### Point defects in crystals that contain arsenic: maximum shift of a host atom, outward shift of the neighbours and defect formation energy

UPET 0.3.1 was used with PET-OMAD-S for all entries. The table holds maximum shift of a host atom, outward shift of the neighbours and defect formation energy. It covers 8 point defects in crystals that contain arsenic.

| crystal | crystal structure | defect | max. shift of a host atom (Å) | mean outward shift of neighbours (Å) | defect formation energy (eV) |
|---|---|---|---|---|---|
| Sc5As4Se | I4/m | Sc vacancy (next to 5 As and 1 Se), cell of 29 atoms | 0.1 | −0.01 | 4.10 |
| ZrRuAs | P-62m | Ru-on-Zr antisite, cell of 27 atoms | 0.2 | −0.04 | 2.86 |
| Ga3AlAs4 | I222 | Al-on-As antisite, +0.5% biaxial strain in the (100) plane, cell of 32 atoms | 0.1 | 0.04 | 2.54 |
| CaAl2InAs | P3m1 | As-on-Ca antisite, cell of 30 atoms | 0.4 | −0.19 | 2.41 |
| ScAlAsP | Pmn2_1 | As-on-Al antisite, cell of 32 atoms | 0.1 | 0.05 | 1.40 |
| AlInBiAs | Pmm2 | Bi-on-Al antisite, cell of 32 atoms | 0.4 | 0.30 | 1.10 |
| AlAs | rock salt | As vacancy, cell of 53 atoms | 0.2 | 0.24 | 0.90 |
| In4As3P | I-42m | As-on-P antisite, cell of 32 atoms | 0.1 | 0.06 | 0.02 |

The Bi-on-Al antisite in AlInBiAs has the largest outward shift of the neighbours in the table, at 0.30 Å. The As-on-Ca antisite in CaAl2InAs has the smallest, at −0.19 Å. Compare the outward shift of the neighbours with the defect formation energy. Crystals with a larger outward shift of the neighbours mostly have a lower defect formation energy. This is a tendency, not a rule. The Sc vacancy in Sc5As4Se and the As-on-Ca antisite in CaAl2InAs break this trend. The Sc vacancy in Sc5As4Se has the larger outward shift of the neighbours of the two, −0.01 Å against −0.19 Å. Yet its defect formation energy is higher: 4.10 eV against 2.41 eV. The same kind of exception appears with the Bi-on-Al antisite in AlInBiAs and the As-on-P antisite in In4As3P. The Bi-on-Al antisite in AlInBiAs has the larger outward shift of the neighbours of the two. It has 0.30 Å, and the As-on-P antisite in In4As3P has 0.06 Å. The defect formation energy of the Bi-on-Al antisite in AlInBiAs is nonetheless higher. The Bi-on-Al antisite in AlInBiAs has 1.10 eV, and the As-on-P antisite in In4As3P has 0.02 eV. All defects here carry no charge. Atoms are exchanged with the pure elements.